Formation energies results for crystals of space group I-4 that contain antimony

For 6 crystals of space group I-4 that contain antimony, the formation energies were calculated at the r2SCAN level in GPAW 26.7.0. The results are tabulated below. Unlike the other columns, the mean atomic mass came directly from the composition.

| crystal | formation energy (eV/atom) | mean atomic mass (u) |
|---|---|---|
| BSbO4 | -1.760 | 33 |
| Al4InSb4P | -0.337 | 74 |
| Ga4InSb5 | -0.243 | 100 |
| AlGaInBiSb4 | -0.053 | 113 |
| GaIn4Sb5 | -0.248 | 114 |
| SiSnPb2Sb4 | 0.197 | 131 |

Crystals with a higher formation energy generally had a higher mean atomic mass as well. The trend did not hold for Ga4InSb5 compared with GaIn4Sb5. Although Ga4InSb5 had the higher formation energy (-0.243 eV/atom versus -0.248 eV/atom), its mean atomic mass (100 u) was lower than that of GaIn4Sb5 (114 u). SiSnPb2Sb4 came out with the highest formation energy, 0.197 eV/atom. At the other end, BSbO4 gave -1.760 eV/atom.